Computed density, band gap and lattice parameter a for crystals with the wurtzite structure

For 10 crystals with the wurtzite structure, we calculated the density, band gap and lattice parameter a with optB88-vdW, using CP2K, and the results are collected in the table below. The mean atomic mass is included for reference and is obtained from the formula alone, not from the calculations.

| crystal | density (g/cm³) | band gap (eV) | a (Å) | mean atomic mass (u) |
|---|---|---|---|---|
| AlN | 3.235 | 4.32 | 3.1159 | 20.5 |
| SiC | 3.176 | 2.65 | 3.0884 | 20.0 |
| GaN | 5.846 | 1.57 | 3.2308 | 41.9 |
| BP | 2.933 | 1.33 | 3.2044 | 20.9 |
| SnC | 6.465 | 1.24 | 3.6155 | 65.4 |
| AlSb | 4.086 | 1.06 | 4.3894 | 74.4 |
| CuH | 6.474 | 0.54 | 2.8694 | 32.3 |
| CdSe | 5.298 | 0.43 | 4.3904 | 95.7 |
| HgSe | 7.435 | 0.00 | 4.4460 | 139.8 |
| InN | 6.565 | 0.00 | 3.5961 | 64.4 |

In general, the lattice parameter a is larger where the mean atomic mass is higher, although the trend is not strict. An exception is CuH: its mean atomic mass is higher than that of AlN (32.3 u against 20.5 u), yet its lattice parameter a is smaller (2.8694 Å against 3.1159 Å). The lattice parameter a ranges from 2.8694 Å for CuH up to 4.4460 Å for HgSe.